# Change in volume per atom and distance to the site's neighbours of point defects in crystals that contain selenium

We calculated the change in volume per atom and distance to the site's neighbours of 9 point defects in crystals that contain selenium with PBE in GPAW. The table gives the values.

| crystal | crystal structure | defect | change in volume (%) | mean distance to neighbours (Å) |
|---|---|---|---|---|
| Zn3Cd2Se2S3 | R3m | As-doped, cell of 30 atoms | 0.971 | 2.455 |
| TiGeSn2Se8 | P-4 | In-doped, cell of 24 atoms | -1.944 | 2.626 |
| GeSnSe4 | I-4 | In-doped, +1.5% biaxial strain in the (001) plane, cell of 30 atoms | -0.269 | 2.633 |
| BaLi4Se2I2 | P4/mmm | Bi-doped, cell of 36 atoms | 2.143 | 2.772 |
| Pd2Te2SeS | Pm | I-doped, cell of 24 atoms | 3.435 | 2.795 |
| KNaLi2Se2 | P4mm | Sb-doped, cell of 24 atoms | 4.136 | 2.854 |
| Cd5HgTe4Se2 | P3m1 | Bi-doped, cell of 36 atoms | 1.358 | 2.884 |
| CdPb2SeS2 | P3m1 | Bi-doped, cell of 24 atoms | 1.981 | 2.919 |
| InCuSe2 | I-42d | 25% Pb | 10.261 | 2.939 |

On the whole, the change in volume per atom was larger where the distance to the site's neighbours was larger, although the tendency was not strict. Comparing Bi-doped Cd5HgTe4Se2 with Bi-doped BaLi4Se2I2 went against the tendency: the distance to the site's neighbours of Bi-doped Cd5HgTe4Se2 was larger (2.884 Å against 2.772 Å), yet its change in volume per atom was smaller (1.358 % against 2.143 %). The largest change in volume per atom in the table was found for InCuSe2 with 25% Pb (10.261 %), the smallest change in volume per atom for In-doped TiGeSn2Se8 (-1.944 %).